### Notes on density of states near the Fermi level and work function of films that contain magnesium

The table below lists the density of states near the Fermi level and work function of 9 films that contain magnesium, which I calculated with PBE in CP2K. Structure relaxation was done earlier, with PBEsol.

```
crystal            crystal structure                     film  DOS within 0.2 eV of the Fermi level (states/eV per atom)  work function (eV)
Mg3NiC4(010)                    Immm                   10.8 Å                                                      0.291               4.037
MgAl2B6(10-11)                     –  12 Å, Mg at the surface                                                      0.304               4.014
LuMg(11-20)                  WC type                    8.2 Å                                                      1.459               3.034
MgMn2AlGe2(001)                    –  12 Å, Mg at the surface                                                      0.403               3.735
MgAlAg(001)                        –  10 Å, Al at the surface                                                      0.289               4.207
MgAu(110)                          –   9 Å, Mg at the surface                                                      0.347               4.075
Mg3Sc3Al2(111)                     –  10 Å, Mg at the surface                                                      1.006               4.043
MgSb2(010)                    P2_1/m                    8.1 Å                                                      0.301               4.254
Mg5Zn3Cu2O10(001)                  –  11 Å, Cu at the surface                                                      0.218               4.644
```

I get the highest density of states near the Fermi level for LuMg(11-20), at 1.459 states/eV per atom, and the lowest density of states near the Fermi level for Mg5Zn3Cu2O10(001), at 0.218 states/eV per atom. Sorting by work function roughly reverses the order by density of states near the Fermi level, since larger work functions tend to come with lower densities of states near the Fermi level.

I note MgAu(110) against Mg3NiC4(010) as an exception: the work function is 4.075 eV vs. 4.037 eV, so the work function of MgAu(110) is larger, while its density of states near the Fermi level, 0.347 states/eV per atom, is higher than the 0.291 states/eV per atom I get for Mg3NiC4(010). The work function is almost equal for Mg3NiC4(010) and Mg3Sc3Al2(111), 4.037 eV against 4.043 eV, yet the density of states near the Fermi level differs clearly, 0.291 states/eV per atom against 1.006 states/eV per atom.